Computed maximum atomic spin moment and gap between filled and empty levels for point defects in crystals that contain oxygen

Here we have 15 point defects in crystals that contain oxygen, and for each one the table lists the maximum atomic spin moment and gap between filled and empty levels, all calculated with r2SCAN+D3(BJ) in VASP.

```
crystal,crystal structure,defect,max. spin moment of an atom (μB),gap between filled and empty levels (eV)
AlClO,Pmmn,"N-doped, cell of 24 atoms",0.513,1.57
HgO,Pnma,"N-doped, cell of 32 atoms",0.586,1.30
ZrO2,CdI2 type,8.33% N,0.554,1.21
Bi2SeO5,Aem2,"Bi vacancy (site 2 of 3), cell of 31 atoms",0.584,1.04
CdH2O2,P-3m1,"H vacancy, cell of 29 atoms",0.697,0.75
PbO,P4/nmm,6.25% Ag,0.406,0.66
ZnSn3O4,I4mm,"Ga-doped, cell of 32 atoms",0.291,0.59
AgCNO,Cmcm,"C-on-N antisite, cell of 32 atoms",0.283,0.55
SiO2,I4/mcm,"B-doped, cell of 24 atoms",0.198,0.35
MgSnO2,Cm,"N-doped, cell of 32 atoms",0.201,0.33
AlGaIn2O6,R3,"Pb-doped, cell of 40 atoms",0.225,0.00
Mg3H4O5,P-3m1,"Li-doped, cell of 48 atoms",0.252,0.00
LiHO,P4/nmm,"Li vacancy, cell of 47 atoms",0.179,0.00
CaH2O2,P-3m1,"P-doped, cell of 30 atoms",0.384,0.00
BiClO,P4/nmm,"Cl vacancy, cell of 23 atoms",0.063,0.00
```

- On the whole, gap between filled and empty levels and maximum atomic spin moment go up together, in the sense that crystals whose gap between filled and empty levels is larger mostly have a larger maximum atomic spin moment.
- One exception is N-doped AlClO against the H vacancy in CdH2O2: N-doped AlClO has the larger gap between filled and empty levels (1.57 eV against 0.75 eV), yet its maximum atomic spin moment is smaller, 0.513 μB against 0.697 μB.
- If we take just the 4 crystals that contain hydrogen, their gap between filled and empty levels averages 0.19 eV, against 0.69 eV for the other crystals.